### Computed values of mean nearest-neighbour distance and formation energy: crystals of three elements

Values of mean nearest-neighbour distance and formation energy are given for 9 crystals of three elements. All were calculated with SevenNet-0 in SevenNet.

```
crystal           mean nearest-neighbour distance (Å)  formation energy (eV/atom)
ZrSi3O8 (P2/m)                                 1.8245                      -2.695
Sn4Se3S (Pm-3m)                                3.0040                      -0.424
CoNi2Ge6 (P-3m1)                               2.4507                      -0.211
HfCdN2 (P3m1)                                  2.1834                      -0.789
Co2CuS4 (spinel)                               2.2556                      -0.429
Al3InP4 (P-43m)                                2.4146                      -0.537
ZrSi2O6 (C222)                                 1.6691                      -2.933
AlIn2Sb3 (Cm)                                  2.7866                      -0.130
YSc2N3 (Immm)                                  2.2727                      -1.850
```

A larger mean nearest-neighbour distance mostly goes with a higher formation energy in this set. An exception is Sn4Se3S: its mean nearest-neighbour distance is larger than that of CoNi2Ge6 (3.0040 Å against 2.4507 Å), but its formation energy is lower (-0.424 eV/atom against -0.211 eV/atom). For Co2CuS4 and YSc2N3, the mean nearest-neighbour distance is 2.2556 Å and 2.2727 Å respectively, nearly the same, whereas the formation energy is -0.429 eV/atom and -1.850 eV/atom.